What you see in the table are the minimum direct gaps of 9 crystals that contain zirconium, calculated with rev-vdW-DF2 using Quantum ESPRESSO. We didn't compute the mean atomic mass. It is set by the formula of each crystal.

```
crystal     structure  minimum direct gap (eV)  mean atomic mass (u)
ZrI2           Pmn2_1                     0.27                 115.0
ZrHf2Se6         C2/m                     0.42                 102.4
ZrTi2Pb3O9       P4mm                     2.09                  63.5
Zr3Se2S4         P3m1                     0.96                  62.2
ZrHfS4           C2/m                     0.79                  66.3
ZrSn2Se3S3         Cm                     0.52                  73.5
ZrSeS2             Pm                     0.85                  58.6
ZrSeS            P3m1                     1.20                  67.4
ZrS2           P6_3mc                     1.47                  51.8
```

If you scan the minimum direct gap column, the top value belongs to ZrTi2Pb3O9 with 2.09 eV and the bottom value to ZrI2 with 0.27 eV. If you sort by mean atomic mass, the minimum direct gap tends to drop as you go along. It is a tendency, not a strict rule. One pair that breaks the pattern is ZrTi2Pb3O9 and ZrSeS2. The mean atomic mass of ZrTi2Pb3O9 is 63.5 u and that of ZrSeS2 is 58.6 u, yet the minimum direct gap of ZrTi2Pb3O9, 2.09 eV, is larger than the 0.85 eV of ZrSeS2.